Computed mean nearest-neighbour distance, longitudinal speed of sound and elastic constant C11 for crystals of space group P6_3mc

Each of the 12 crystals of space group P6_3mc below is given with its mean nearest-neighbour distance, longitudinal speed of sound and elastic constant C11. These were calculated with PET-OMAD-S in UPET 0.3.1.

| crystal | mean nearest-neighbour distance (Å) | longitudinal speed of sound (km/s) | C11 (GPa) |
|---|---|---|---|
| SiC | 1.8861 | 11.79 | 469 |
| Mg2Pd3O8 | 1.9822 | 5.93 | 267 |
| NbInC2 | 2.0532 | 5.57 | 222 |
| Mg2Pt3O8 | 2.0013 | 4.98 | 295 |
| LiLaGe | 2.8244 | 4.10 | 98 |
| MgHgS2 | 2.4731 | 3.93 | 80 |
| KSnP | 2.8095 | 3.82 | 56 |
| NaSnP | 2.7132 | 3.77 | 71 |
| CdHgS2 | 2.5302 | 3.57 | 82 |
| KSnAs | 2.9002 | 3.35 | 51 |
| HgS | 2.5424 | 3.17 | 78 |
| KSnBi | 3.1799 | 2.52 | 36 |

Most pairs of crystals follow one pattern. The one with the higher elastic constant C11 has the smaller mean nearest-neighbour distance. Not every pair fits. For LiLaGe the elastic constant C11 is 98 GPa, for HgS it is 78 GPa, so LiLaGe has the higher elastic constant C11. Its mean nearest-neighbour distance, 2.8244 Å, is still larger than that of HgS, 2.5424 Å.

At 469 GPa, the elastic constant C11 of SiC is the highest here. The elastic constant C11 of KSnBi, 36 GPa, is the lowest. Of these crystals, 4 contain tin. Their mean elastic constant C11 is 54 GPa, against 199 GPa for the others.